### Computed values of cohesive energies for crystals that contain magnesium

This table records the cohesive energies calculated for 15 crystals that contain magnesium. VASP was used with PBEsol throughout. Structural relaxation had been done beforehand with r2SCAN. The column of mean atomic mass was derived from the formulas alone.

```
crystal             cohesive energy (eV/atom)  mean atomic mass (u)
MgBeC4 (Cmmm)                            5.78                    14
MgC2 (P4_2/mnm)                          5.60                    16
MgC2 (C2/m)                              5.58                    16
MgO (wurtzite)                           5.19                    20
Mg2PN3 (Cmc2_1)                          4.96                    20
SrMgC4 (Cmmm)                            5.75                    27
Mg2AsN3 (Cmc2_1)                         4.41                    28
MgS (NiAs type)                          4.00                    28
MgAs2O6 (C2/m)                           4.69                    30
MgZnO2 (P-4m2)                           4.56                    30
SrMg2O3 (Immm)                           5.27                    31
MgSb2O6 (C2/m)                           4.74                    40
MgSe (zinc blende)                       3.57                    52
MgSe (NiAs type)                         3.61                    52
MgTe (NiAs type)                         3.11                    76
```

Where the mean atomic mass was higher, the cohesive energy was usually lower. MgSb2O6 and MgS went against this. With a mean atomic mass of 40 u, MgSb2O6 exceeded MgS, at 28 u, yet the cohesive energy of MgSb2O6 was 4.74 eV/atom and thus higher than the 4.00 eV/atom of MgS. Of the crystals in the table, MgBeC4 had the highest cohesive energy, at 5.78 eV/atom, and MgTe the lowest, at 3.11 eV/atom. The cohesive energy decreased at every step down the group in the series MgS 4.00 eV/atom, MgSe (NiAs type) 3.61 eV/atom, MgTe 3.11 eV/atom. Of the crystals in the table, 4 contain carbon. Their cohesive energy averaged 5.68 eV/atom, whereas the others averaged 4.37 eV/atom.